### Calculated volume per atom, net spin moment per atom and density of crystals of three elements

Calculations with r2SCAN in the unnamed code were carried out for 7 crystals of three elements. The resulting volume per atom, net spin moment per atom and density are summarized in the table. Unlike the other quantities, the mean atomic mass was not calculated but derived from the formula.

```
crystal           volume per atom (Å³)  mean atomic mass (u)  net moment per atom (μB)  density (g/cm³)
Ga2CuO4 (spinel)                  10.3                 38.14                       0.1             6.16
ZnCr2O4 (spinel)                  10.3                 33.34                       0.9             5.36
Fe6Si2B (P-62m)                   10.7                 44.67                       1.5             6.93
HfVO4 (Cmmm)                      11.2                 48.90                       0.2             7.27
NiAgO2 (R-3m)                     11.3                 49.64                       0.2             7.28
CoNiS2 (R-3m)                     15.4                 45.44                       0.2             4.90
NaFe4Sb12 (Im-3)                  22.8                100.44                       0.2             7.32
```

In most cases, the mean atomic mass is higher where the volume per atom is larger. One deviation is seen for CoNiS2 compared with HfVO4: the volume per atom is larger for CoNiS2 (15.4 Å³) than for HfVO4 (11.2 Å³), whereas the mean atomic mass of CoNiS2 (45.44 u) is lower than that of HfVO4 (48.90 u). A mean volume per atom of 10.8 Å³ is obtained for the 4 crystals that contain oxygen, and one of 16.3 Å³ for the rest.